Table: lattice parameter a, formation energy and density of states near the Fermi level of crystals of space group I-4m2 that contain carbon

This table gives calculated values of the lattice parameter a, formation energy and density of states near the Fermi level for 12 crystals of space group I-4m2 that contain carbon. All calculations were carried out with PBEsol in VASP.

```
crystal     a (Å)  formation energy (eV/atom)  DOS within 0.2 eV of the Fermi level (states/eV per atom)
Si4C         3.51                       0.239                                                       0.11
Si4Ge2SnC3   3.45                       0.374                                                       0.14
Ge2Sn3C      4.05                       0.464                                                       0.17
Ge2SnPb2C    4.15                       0.707                                                       0.29
Nb4CN2       4.38                      -1.004                                                       0.47
Ti4CN        4.16                      -1.071                                                       0.53
TiWC         4.23                      -0.415                                                       0.56
W4CS         4.52                       0.438                                                       0.59
TaMnC        4.24                      -0.106                                                       0.63
CrMoC        4.12                      -0.022                                                       0.68
NbMnC        4.23                      -0.095                                                       0.69
Ti4PC        4.48                      -0.536                                                       0.80
```

The highest density of states near the Fermi level here is that of Ti4PC, 0.80 states/eV per atom, and the lowest is found for Si4C, 0.11 states/eV per atom. The lattice parameter a and the density of states near the Fermi level broadly move together. A crystal with a larger lattice parameter a will usually have a higher density of states near the Fermi level, though not always.

Nb4CN2 and CrMoC go against this tendency. The lattice parameter a is larger for Nb4CN2 (4.38 Å) than for CrMoC (4.12 Å), whereas the density of states near the Fermi level of Nb4CN2, 0.47 states/eV per atom, is lower than that of CrMoC, 0.68 states/eV per atom. For the 3 crystals that contain germanium, the mean density of states near the Fermi level comes to 0.20 states/eV per atom. For all other crystals it is 0.56 states/eV per atom.